## Computed band gaps of crystals that contain copper

The data cover 9 crystals that contain copper. Their band gaps were computed in VASP 6.6.1 at the HSEsol level. Atomic positions and cells were relaxed beforehand with PBEsol. The mean atomic mass is not a result of the calculations. It follows from the formula.

| crystal | structure | mean atomic mass (u) | band gap (eV) |
|---|---|---|---|
| InCuSnO4 | Pmc2_1 | 51.58 | 0.000 |
| ZnCuO2 | P-4m2 | 40.23 | 0.000 |
| Cr2CuS4 | P2/m | 42.25 | 0.000 |
| LiCuO2 | C2/m | 25.62 | 2.221 |
| Cs6CuAuO2 | P-6m2 | 109.00 | 2.371 |
| GaCuO2 | P6_3/mmc | 41.32 | 2.452 |
| LiAl10CuO16 | P2/m | 21.30 | 2.588 |
| LiCuI2 | Pmn2_1 | 81.07 | 3.383 |
| Al2CuAgCl8 | P-4 | 42.41 | 4.261 |

The mean atomic mass is almost equal for Cr2CuS4 (42.25 u) and Al2CuAgCl8 (42.41 u). The band gap is 0.000 eV for Cr2CuS4 and 4.261 eV for Al2CuAgCl8. The mean atomic mass and the band gap show no clear relation in this table.